### Bulk modulus and formation energy computed for crystals that contain gallium

For 8 crystals that contain gallium we compute the bulk modulus and formation energy with HSE06, using VASP 6.6.1, and collect the results in the table below. The calculations say nothing about whether all of these crystals can be made. Some of them are purely hypothetical.

| crystal | bulk modulus (GPa) | formation energy (eV/atom) |
|---|---|---|
| AgGaS2 (P3m1) | 78.31 | -0.4612 |
| Al4GaAs3P2 (I-4m2) | 79.43 | -0.6248 |
| Ga2CuAgO4 (P-6m2) | 161.79 | -1.3901 |
| Ga2SiS (I-42d) | 72.23 | -0.3157 |
| Mg2AlGa3O8 (R-3m) | 191.26 | -2.4832 |
| GaAgSe2 (I-42d) | 55.14 | -0.5855 |
| Mg2Al3GaO8 (R-3m) | 199.28 | -2.9231 |
| GaInCdSiAs4 (I-4) | 66.93 | -0.3118 |

GaInCdSiAs4 shows the highest formation energy in the table (-0.3118 eV/atom), while Mg2Al3GaO8 shows the lowest (-2.9231 eV/atom). Crystals with a higher formation energy mostly have a lower bulk modulus. Ga2SiS and GaAgSe2 depart from the trend. With a formation energy of -0.3157 eV/atom, Ga2SiS exceeds GaAgSe2 (-0.5855 eV/atom), yet the bulk modulus of Ga2SiS, 72.23 GPa, is higher than that of GaAgSe2, 55.14 GPa. For the 3 crystals that contain oxygen, the formation energy averages -2.2655 eV/atom. The remaining crystals average -0.4598 eV/atom.